Table of change in volume per atom and distance to the site's neighbours for point defects in crystals that contain antimony

This entry collects change in volume per atom and distance to the site's neighbours of 8 point defects in crystals that contain antimony, each obtained with LAK in VASP.

\begin{tabular}{lrrrr}
\hline
crystal & crystal structure & defect & change in volume (\%) & mean distance to neighbours (Å) \\
\hline
In2SbAs & P-4m2 & 25\% Zn & -6.12 & 2.6100 \\
Al3SbAs2 & P3m1 & 16.7\% Be & -3.75 & 2.4096 \\
CaMg2Sb2 & P-3m1 & 16.7\% Ge & -2.74 & 2.9114 \\
In5Sb4As & I-4m2 & 20\% Ti & -1.82 & 2.8101 \\
Mo3Sb7 & Im-3m & 7.14\% As & -1.47 & 2.7708 \\
Ga4SbAs3 & R3m & 25\% Si & -0.62 & 2.4775 \\
MnPtSb & half-Heusler & Pb-doped, cell of 24 atoms & 0.99 & 2.8128 \\
BSb & zinc blende & Ga-doped, cell of 54 atoms & 2.08 & 2.5183 \\
\hline
\end{tabular}

No clear link between change in volume per atom and distance to the site's neighbours appears among these crystals. The distance to the site's neighbours of CaMg2Sb2 with 16.7% Ge, 2.9114 Å, is the largest distance to the site's neighbours listed, while that of Al3SbAs2 with 16.7% Be, 2.4096 Å, is the smallest distance to the site's neighbours. The 4 crystals that contain arsenic have a mean distance to the site's neighbours of 2.5768 Å, the others one of 2.7533 Å.